For 15 crystals that contain nitrogen, the densities of states near the Fermi level were calculated with PBEsol+SOC using VASP, and the results are given below. These calculations were performed on structures that had already been relaxed at the PBEsol level. The mean atomic mass is not a calculated result but follows directly from the chemical formula.

| crystal | structure | mean atomic mass (u) | DOS within 0.2 eV of the Fermi level (states/eV per atom) |
|---|---|---|---|
| Mn3N2 | I4/mmm | 38.57 | 0.7 |
| Fe3N2 | I4/mmm | 39.11 | 0.8 |
| Sc3InN | Pm-3m | 52.74 | 0.5 |
| ZrHfAlN3 | I4mm | 56.45 | 0.2 |
| ZrHfSiN3 | I4mm | 56.64 | 0.1 |
| ZrHfTiN3 | I4mm | 59.93 | 0.3 |
| InNi3N | Pm-3m | 60.98 | 0.4 |
| Nb2WCN2 | P-6m2 | 68.28 | 0.3 |
| ZrHfN2 | P6_3/mmc | 74.43 | 0.1 |
| Y3InN | Pm-3m | 79.11 | 0.4 |
| WN | zinc blende | 98.92 | 0.9 |
| Gd4BiSbN4 | P4/mmm | 101.58 | 0.6 |
| In2BiN | P4/nmm | 113.16 | 0.5 |
| La2BiN | P4/nmm | 125.20 | 0.1 |
| Gd2BiN | P4/nmm | 134.37 | 0.2 |

When the crystals are ordered by density of states near the Fermi level, the values of the mean atomic mass show no clear trend. When the table is divided into the 4 crystals that contain zirconium and the rest, mean values of the density of states near the Fermi level of 0.2 states/eV per atom and 0.5 states/eV per atom are found.